Mean nearest-neighbour distance and effective electron mass in a set of crystals that contain tellurium

Below are the mean nearest-neighbour distance and effective electron mass of 8 crystals that contain tellurium. They were calculated with RPBE. The program was GPAW.

| crystal | structure | mean nearest-neighbour distance (Å) | electron mass (mₑ) |
|---|---|---|---|
| MgPbTeSe | P3m1 | 2.777 | 0.42 |
| MgTe | zinc blende | 2.846 | 0.18 |
| Mg3ZnTe4 | P-43m | 2.774 | 0.17 |
| PbTe | rock salt | 3.319 | 0.14 |
| MgZnTe2 | P-4m2 | 2.754 | 0.13 |
| MgZn3Te4 | P-43m | 2.732 | 0.11 |
| Zn3TeSeS | P3m1 | 2.484 | 0.10 |
| ZnTe | zinc blende | 2.707 | 0.08 |

As a rule, a larger effective electron mass goes with a larger mean nearest-neighbour distance in this table. Compare MgPbTeSe with PbTe. The effective electron mass is larger for MgPbTeSe (0.42 mₑ against 0.14 mₑ). The mean nearest-neighbour distance is smaller for MgPbTeSe (2.777 Å against 3.319 Å). This runs against the tendency. Of the crystals in the table, 5 contain zinc. For these, the effective electron mass averages 0.12 mₑ. For the rest, it averages 0.25 mₑ.